### Crystals of space group I-4m2 that contain phosphorus: calculated lattice parameter c and formation energy

We consider 9 crystals of space group I-4m2 that contain phosphorus. Their lattice parameter c and formation energy were calculated at the WC level with GPAW 26.7.0 and are listed in the table. Only the mean atomic mass is not a computed quantity here, as it is determined by the formula.

| crystal | c (Å) | mean atomic mass (u) | formation energy (eV/atom) |
|---|---|---|---|
| Al3P2N | 14.9188 | 26.15 | -0.668 |
| AlB2AsP2 | 15.2113 | 30.91 | -0.182 |
| Al3AsP2 | 16.6154 | 36.30 | -0.551 |
| Al3SbP2 | 17.0423 | 44.11 | -0.395 |
| Ga3Sb2P | 17.6564 | 80.61 | -0.161 |
| Al3Sb2P | 17.7193 | 59.24 | -0.240 |
| In3AsP2 | 17.7848 | 80.22 | -0.209 |
| AlIn2Sb2P | 18.5378 | 88.52 | -0.121 |
| In3Sb2P | 18.8224 | 103.16 | -0.087 |

The highest formation energy in the table belongs to In3Sb2P (-0.087 eV/atom), and the lowest to Al3P2N (-0.668 eV/atom). The formation energy and the mean atomic mass broadly rise together: a higher formation energy usually goes with a higher mean atomic mass. An example that departs from the trend is AlB2AsP2. Its formation energy of -0.182 eV/atom lies above the -0.395 eV/atom of Al3SbP2, yet its mean atomic mass is lower: 30.91 u against 44.11 u. The formation energy rises steadily through the series Al3Sb2P -0.240 eV/atom, Ga3Sb2P -0.161 eV/atom, In3Sb2P -0.087 eV/atom, in which one element moves down its group. Averaged over the 3 crystals that contain indium, the formation energy is -0.139 eV/atom. For the remaining crystals, the average is -0.366 eV/atom.